# Values of change in volume per atom and distance to the site's neighbours calculated for point defects in crystals that contain tantalum

Calculated values of change in volume per atom and distance to the site's neighbours for 15 point defects in crystals that contain tantalum are collected in the table. All calculations used PET-OMat-S and were run in UPET.

```
crystal	crystal structure	defect	change in volume (%)	mean distance to neighbours (Å)
HfTaC2	Cm	16.7% N	-0.618	2.2893
Ta2Ni	I4/mcm	25% Co	-0.185	2.5816
ScTa2AlO8	Imm2	W-doped, cell of 36 atoms	-0.056	2.0158
TaAl5Rh4	P4/mmm	Zn-doped, cell of 40 atoms	-0.009	2.6114
TaNbO5	P2_1/m	Mo-doped, cell of 28 atoms	0.031	1.9849
TaNbAsP	Imm2	11.1% Si	0.338	2.5918
BaTaAlPbO6	F-43m	N-doped, cell of 30 atoms	0.430	1.9762
TaAlCo2	P4/mmm	6.25% Cu	0.445	2.6970
TiTa3C4	P4/mmm	Mg-doped, cell of 32 atoms	0.529	2.2601
TaNbC2	P-3m1	Hf-doped, cell of 32 atoms	0.542	2.2131
Ta5NbN6	Cm	Ru-doped, cell of 24 atoms	0.589	2.3209
Ta	bcc	3.12% Zr	0.654	2.9281
TaNb3P4	C2	Zr-doped, cell of 32 atoms	0.857	2.6002
TaAlO4	P2/c	Zr-doped, cell of 24 atoms	1.481	2.1187
LaTaO4	Cmc2_1	12.5% N	1.752	2.0358
```

The smallest distance to the site's neighbours, 1.9762 Å, belongs to N-doped BaTaAlPbO6, and the largest, 2.9281 Å, to Ta with 3.12% Zr. The distance to the site's neighbours and the change in volume per atom show no clear relation in this table. Splitting the table into the 5 crystals that contain oxygen and the rest gives a mean distance to the site's neighbours of 2.0263 Å for the first group and 2.5093 Å for the second. W-doped ScTa2AlO8 and LaTaO4 with 12.5% N are almost alike in distance to the site's neighbours, at 2.0158 Å and 2.0358 Å, while their values of change in volume per atom, −0.056 % and 1.752 %, are well apart.